We calculate the density of states near the Fermi level, maximum shift of a host atom and defect formation energy of 12 aluminium vacancies with PBE, using VASP, and collect the values in the table below.

| crystal | crystal structure | defect | DOS within 0.4 eV of the Fermi level (states/eV per atom) | max. shift of a host atom (Å) | defect formation energy (eV) |
|---|---|---|---|---|---|
| Al3PN2 | P3m1 | Al vacancy (site 6 of 6), cell of 35 atoms | 0.09 | 0.45 | 0.491 |
| CaAl2GeC | P3m1 | Al vacancy (4-fold site), cell of 29 atoms | 0.17 | 0.42 | 0.660 |
| AlCu | P-1 | Al vacancy (next to 3 Al and 8 Cu), cell of 29 atoms | 0.25 | 0.21 | 1.532 |
| Al12CoRu | Amm2 | Al vacancy (next to 10 Al and 1 Ru), cell of 27 atoms | 0.31 | 0.26 | 0.114 |
| ZrAl3 | I4/mmm | Al vacancy (site 2 of 3), cell of 31 atoms | 0.32 | 0.12 | 2.305 |
| Al5Ni2 | P6_3/mmc | Al vacancy (next to 8 Al and 3 Ni), cell of 27 atoms | 0.33 | 0.15 | 0.672 |
| Al2CoRh | P4/mmm | Al vacancy, cell of 31 atoms | 0.34 | 0.07 | 2.841 |
| Hf5Al2C3 | R-3m | Al vacancy, cell of 29 atoms | 0.38 | 0.05 | 2.873 |
| Al2Pd3 | I4/mmm | Al vacancy, cell of 24 atoms | 0.38 | 0.06 | 2.216 |
| TaNbAl6 | C2/m | Al vacancy (next to 8 Al, 3 Nb and 1 Ta), cell of 23 atoms | 0.39 | 0.13 | 2.650 |
| Ba5Al5Pb | P-6m2 | Al vacancy (4-fold site), cell of 32 atoms | 0.50 | 0.43 | 1.427 |
| Ti4AlCdC2 | P-6m2 | Al vacancy, cell of 31 atoms | 0.66 | 0.03 | 2.818 |

The Al vacancy in Ti4AlCdC2 marks the lower end of the maximum shift of a host atom values with 0.03 Å, and the Al vacancy in Al3PN2 the upper end with 0.45 Å. The table shows a tendency for the maximum shift of a host atom to decrease as the defect formation energy increases. The Al vacancy in TaNbAl6 departs from this tendency: its defect formation energy is higher than that of the Al vacancy in Al2Pd3 (2.650 eV against 2.216 eV), yet its maximum shift of a host atom is larger (0.13 Å against 0.06 Å). A close match in defect formation energy (0.660 eV for the Al vacancy in CaAl2GeC, 0.672 eV for the Al vacancy in Al5Ni2) comes with a clear difference in maximum shift of a host atom (0.42 Å for the Al vacancy in CaAl2GeC, 0.15 Å for the Al vacancy in Al5Ni2).